For 7 point defects in crystals that contain selenium, we calculated the defect formation energy and density of states near the Fermi level with LDA, running VASP. Here is what came out.

```
crystal      crystal structure                                             defect  defect formation energy (eV)  DOS within 0.4 eV of the Fermi level (states/eV per atom)
LaSe                 rock salt                       La vacancy, cell of 31 atoms                          2.53                                                       0.53
PdTeSe                    P3m1                       Te vacancy, cell of 26 atoms                          2.01                                                       0.48
Cr2CuSe4                spinel                   N interstitial, cell of 29 atoms                          1.52                                                       0.40
Sc2ZrAs2Se2               Pmmm  Se-on-As antisite (4-fold site), cell of 28 atoms                         -1.43                                                       0.33
Mg4P2Se                 P4/mmm                        P vacancy, cell of 27 atoms                          0.31                                                       0.24
HgPt2Se3                 P-3m1         Pt vacancy (6-fold site), cell of 35 atoms                          1.14                                                       0.17
RbCaLi2Se4                I4mm                  Rb interstitial, cell of 33 atoms                          0.00                                                       0.10
```

On the whole, the defect formation energy follows the density of states near the Fermi level upward, although some crystals may not fit the trend. The trend does not hold for the Se-on-As antisite in Sc2ZrAs2Se2 compared with the Pt vacancy in HgPt2Se3. With 0.33 states/eV per atom against 0.17 states/eV per atom, the Se-on-As antisite in Sc2ZrAs2Se2 has the higher density of states near the Fermi level, but its defect formation energy of -1.43 eV is lower than that of the Pt vacancy in HgPt2Se3, which is 1.14 eV. At the top end of the density of states near the Fermi level column is the La vacancy in LaSe (0.53 states/eV per atom), and at the bottom end is the Rb interstitial in RbCaLi2Se4 (0.10 states/eV per atom).

The defect energies are for neutral defects, with atoms exchanged with the pure elements.